This table contains calculated band gaps for 8 crystals that contain bromine. Method: r2SCAN+D4. Program: VASP 6.6.1. All structures had been relaxed with PBEsol before these calculations. The mean atomic mass is not a calculated result. It follows from the chemical formula.

\begin{tabular}{lrrr}
\hline
crystal & structure & band gap (eV) & mean atomic mass (u) \\
\hline
Li5BrCl4 & R-3m & 6.2 & 26 \\
K5BrCl4 & R-3m & 5.3 & 42 \\
Na5BrCl4 & R-3m & 5.1 & 34 \\
CdBiBrO2 & P2\_1/m & 3.1 & 87 \\
KLaBrN & R3m & 2.5 & 68 \\
CsAuBr3 & I4/mmm & 0.4 & 114 \\
AuBr & Cmcm & 0.0 & 138 \\
Li2Br3 & R-3c & 0.0 & 51 \\
\hline
\end{tabular}

Along the series Li5BrCl4 6.2 eV, Na5BrCl4 5.1 eV, K5BrCl4 5.3 eV, the band gap does not change monotonically down the group. Where the mean atomic mass is higher, the band gap is mostly smaller.

Against the trend, CdBiBrO2, although its mean atomic mass (87 u) is higher than that of Li2Br3 (51 u), has a band gap of 3.1 eV, which is larger than the 0.0 eV of Li2Br3. For the 3 entries that contain chlorine, the mean band gap is 5.5 eV, compared with 1.2 eV for all other entries.